**Crystals that contain rhodium: density of states near the Fermi level, volume per atom and Fermi velocity**

We report calculated density of states near the Fermi level, volume per atom and Fermi velocity for 8 crystals that contain rhodium. Calculations used TM in VASP.

| crystal | DOS within 0.2 eV of the Fermi level (states/eV per atom) | volume per atom (Å³) | mean Fermi velocity (×10⁵ m/s) |
|---|---|---|---|
| Cu3Rh (Cmmm) | 0.71 | 12.057 | 3.880 |
| RhIrWMo (Pmmm) | 0.49 | 14.654 | 7.004 |
| PtRhSi (half-Heusler) | 0.32 | 14.689 | 8.997 |
| RhIr (R-3m) | 1.14 | 13.892 | 6.089 |
| NbPtRh2 (P4/mmm) | 0.67 | 14.729 | 3.708 |
| CuRh2 (I4/mmm) | 1.42 | 13.078 | 3.198 |
| TaRh3 (Cu3Au type) | 0.51 | 14.425 | 5.340 |
| AlCuRh2 (P4/mmm) | 0.99 | 12.896 | 2.748 |

The density of states near the Fermi level of CuRh2, 1.42 states/eV per atom, is the maximum of the set. The minimum, 0.32 states/eV per atom, belongs to PtRhSi. In most cases the Fermi velocity is lower where the density of states near the Fermi level is higher. Compared with NbPtRh2, RhIr has a higher density of states near the Fermi level (1.14 states/eV per atom against 0.67 states/eV per atom), while its Fermi velocity is higher (6.089 ×10⁵ m/s against 3.708 ×10⁵ m/s). The 3 crystals that contain copper have a mean density of states near the Fermi level of 1.04 states/eV per atom, against 0.63 states/eV per atom for the remainder.